We look at 8 crystals of space group P3m1 that contain nitrogen. Their band gaps were calculated with RPBE. The code was GPAW 26.7.0. These calculations start from structures relaxed with PBE. Mean atomic mass comes from the formula alone. No calculation is needed.

| crystal | mean atomic mass (u) | band gap (eV) |
|---|---|---|
| Ga3SbN2 | 59.8 | 0.00 |
| GaInAsN | 68.4 | 0.00 |
| ZrHfCN | 73.9 | 0.00 |
| WMoN2 | 77.0 | 0.00 |
| Al3Ga2In3N8 | 42.3 | 0.57 |
| Y2Al3BN6 | 29.5 | 1.19 |
| YAl5N6 | 25.7 | 2.60 |
| Al3Ga2BN6 | 26.3 | 2.92 |

For the 4 crystals that contain aluminium, the mean band gap comes to 1.82 eV. For all other crystals, it comes to 0.00 eV. Mean atomic mass and band gap tend to move in opposite directions. Where the mean atomic mass is higher, the band gap is usually smaller. Al3Ga2BN6 and YAl5N6 are one exception. The mean atomic mass of Al3Ga2BN6 is higher (26.3 u against 25.7 u). But its band gap is larger (2.92 eV against 2.60 eV).

With RPBE, calculated band gaps are usually too small compared with measurement. These calculations do not show whether all of these crystals can be made. Some exist only on paper.